The table lists the minimum direct gaps of 11 crystals that contain antimony, calculated with revPBE in Quantum ESPRESSO. All values refer to crystal structures that had been relaxed with PBEsol in an earlier step. The mean atomic mass is included for reference. It is derived from the formula rather than from the calculations.

\begin{tabular}{lrr}
\hline
crystal & mean atomic mass (u) & minimum direct gap (eV) \\
\hline
AlIn2Sb3 (Imm2) & 103.7 & 0.33 \\
GaSb (wurtzite) & 95.7 & 0.17 \\
AlInSbAs (Pmm2) & 84.6 & 0.28 \\
SrMg2Sb2 (P-3m1) & 76.0 & 1.62 \\
AlInSbP (Pmm2) & 73.6 & 0.35 \\
Ga3SbAsP (Imm2) & 72.8 & 0.40 \\
YBiSbBrO4 (I4/mmm) & 70.4 & 1.68 \\
Al4Sb3As (R3m) & 68.5 & 0.47 \\
Al3Sb2P (I-4m2) & 59.2 & 0.89 \\
Sn2Sb2O7 (P2\_1/c) & 53.9 & 1.95 \\
Al3SbAsP (Imm2) & 51.4 & 1.22 \\
\hline
\end{tabular}

A larger minimum direct gap is, for most entries, accompanied by a lower mean atomic mass. This does not apply to every pair. SrMg2Sb2 has a larger minimum direct gap than Al4Sb3As (1.62 eV and 0.47 eV) and nevertheless a higher mean atomic mass (76.0 u and 68.5 u). The tendency is also not followed by YBiSbBrO4 relative to Al3Sb2P. The minimum direct gap is larger for YBiSbBrO4 (1.68 eV) than for Al3Sb2P (0.89 eV), whereas the mean atomic mass is higher for YBiSbBrO4 (70.4 u) than for Al3Sb2P (59.2 u). The minimum direct gap ranges from 0.17 eV for GaSb to 1.95 eV for Sn2Sb2O7. Calculations such as these cannot establish that every crystal listed can be made. Some of them exist only on paper.